Survey of crystals of space group I-4m2 that contain tin: formation energy and density

The table lists the formation energy and density of 12 crystals of space group I-4m2 that contain tin, all calculated with PBEsol in VASP.

| crystal | formation energy (eV/atom) | density (g/cm³) |
|---|---|---|
| Ge2Sn3C | 0.464 | 6.0 |
| Si2GeSn3 | 0.131 | 4.9 |
| SnSb | −0.001 | 7.2 |
| SnBiSbTe4 | −0.092 | 6.8 |
| SnBi2Te4 | −0.127 | 7.3 |
| AlSnBrN2 | −0.250 | 5.4 |
| SnBiSbSe4 | −0.264 | 6.5 |
| SnBiSbS4 | −0.284 | 5.5 |
| SnBi2Se4 | −0.305 | 7.1 |
| Sc2SnTe4 | −0.842 | 5.7 |
| ScSnSe2I | −0.888 | 4.6 |
| HfSi2SnO8 | −2.762 | 6.2 |

Of all entries, Ge2Sn3C shows the highest formation energy and HfSi2SnO8 the lowest formation energy. The formation energy does not follow the density in any clear way within this set.